For 10 point defects in crystals that contain germanium, the change in volume per atom and distance to the site's neighbours were calculated with SevenNet-0+D3(BJ), using SevenNet, and the results are collected in the following table.

| crystal | crystal structure | defect | change in volume (%) | mean distance to neighbours (Å) |
|---|---|---|---|---|
| CdAg2GeTe4 | I-42m | Sn-doped, cell of 32 atoms | 1.2 | 2.776 |
| Mg2Ge | antifluorite | Al-doped, cell of 48 atoms | -0.4 | 2.651 |
| Ge2SiN4 | I-42d | 25% In | 8.7 | 2.082 |
| Mg2SiGeN4 | Pc | Sb-doped, cell of 32 atoms | 3.9 | 2.036 |
| SiGe3O8 | Cmmm | Sb-doped, cell of 24 atoms | 4.2 | 2.003 |
| TiGeO4 | Cmmm | Pd-doped, cell of 24 atoms | 2.3 | 2.002 |
| Si3Ge2C3 | Cmm2 | 16.7% P | -0.8 | 1.942 |
| Ge3N4 | P6_3/m | O-doped, cell of 28 atoms | 0.1 | 1.918 |
| Si2GeN4 | Cc | Ga-doped, cell of 28 atoms | 0.9 | 1.896 |
| Si5GeN8 | Pm | C-doped, cell of 28 atoms | 1.3 | 1.740 |

For the crystals listed here, the distance to the site's neighbours cannot be predicted from the change in volume per atom in any clear way.